The table lists the shear modulus and elastic constant C44 of 18 crystals that contain strontium. All values were calculated with PET-OMAD-S in UPET 0.3.1.

| crystal | structure | shear modulus (GPa) | C44 (GPa) |
|---|---|---|---|
| SrAlSnH | P3m1 | 28.93 | 31.94 |
| SrAl4 | I4/mmm | 13.40 | 4.79 |
| SrAl2Si2 | P-3m1 | 35.17 | 35.01 |
| NaSrAs | half-Heusler | 16.07 | 13.75 |
| SrSi2 | P4_332 | 30.91 | 42.41 |
| SrCa | CsCl type | 8.72 | 17.29 |
| Sr2VInO6 | P4/mmm | 69.64 | 47.24 |
| SrIn2H2 | P-3m1 | 23.55 | 25.42 |
| SrPd5 | P6/mmm | 54.35 | 58.87 |
| Sr2CuWSe6 | Fm-3m | 2.79 | 2.36 |
| BaSrHgSb2 | P3m1 | 15.16 | 19.81 |
| Sr6SnO8 | Fm-3m | 51.80 | 47.89 |
| Sr6TiO8 | Fm-3m | 64.51 | 63.32 |
| SrIr2 | cubic Laves | 54.41 | 57.88 |
| SrAgGe3 | I4mm | 20.82 | 27.65 |
| SrGa3Pt | I4mm | 28.52 | 32.77 |
| SrLaGe4 | P6/mmm | 12.25 | 29.63 |
| SrCu2O2 | I4_1/amd | 23.68 | 19.45 |

A higher elastic constant C44 usually means a higher shear modulus in this table. The link is a tendency, not an exact one. SrLaGe4 and SrCu2O2 do not fit the tendency. SrLaGe4 has a higher elastic constant C44 (29.63 GPa, against 19.45 GPa for SrCu2O2). Its shear modulus is lower all the same (12.25 GPa, against 23.68 GPa). The range of the elastic constant C44 runs from 2.36 GPa for Sr2CuWSe6 to 63.32 GPa for Sr6TiO8. Split the table into two groups. The 4 crystals that contain oxygen average 44.48 GPa in elastic constant C44. The rest average 28.54 GPa.